The following data cover 6 crystals of four elements. Their band gaps were calculated with r2SCAN+rVV10, using the unnamed code. The geometries were taken from an earlier relaxation with LDA. The column of mean atomic mass follows directly from each formula rather than from the calculations.

| crystal | structure | mean atomic mass (u) | band gap (eV) |
|---|---|---|---|
| V2InCoH6 | Amm2 | 28 | 0.0 |
| Mg3Pb5Te6Se2 | Cm | 127 | 0.8 |
| NiPt2IrSi2 | R-3m | 116 | 0.0 |
| Cs2CdPbBr6 | Pmm2 | 106 | 1.0 |
| CoPdIr2Si8 | Cmmm | 65 | 0.0 |
| AlGaIn2O6 | P-6m2 | 42 | 2.7 |

Within this set of crystals, the mean atomic mass cannot be read off from the band gap.